**Computed volume per atom and band gap of crystals of space group R-3m**

Collected below are the volume per atom and band gap of 8 crystals of space group R-3m, obtained from PBEsol calculations carried out with GPAW 26.7.0.

| crystal | volume per atom (Å³) | band gap (eV) |
|---|---|---|
| LuAgO2 | 15.4 | 2.148 |
| NaTlS2 | 21.8 | 0.772 |
| CsLaSe2 | 35.0 | 2.050 |
| TiCu | 13.9 | 0.000 |
| Ba2SO | 26.0 | 1.849 |
| CsYS2 | 28.0 | 1.970 |
| GeSnO2 | 14.3 | 0.000 |
| FePd | 13.4 | 0.000 |

A larger band gap generally goes along with a larger volume per atom in this table. A comparison of LuAgO2 with Ba2SO runs the other way. With 2.148 eV against 1.849 eV, the band gap of LuAgO2 is larger, while its volume per atom, 15.4 Å³ against 26.0 Å³, is smaller. With PBEsol, calculated band gaps usually fall below the measured values.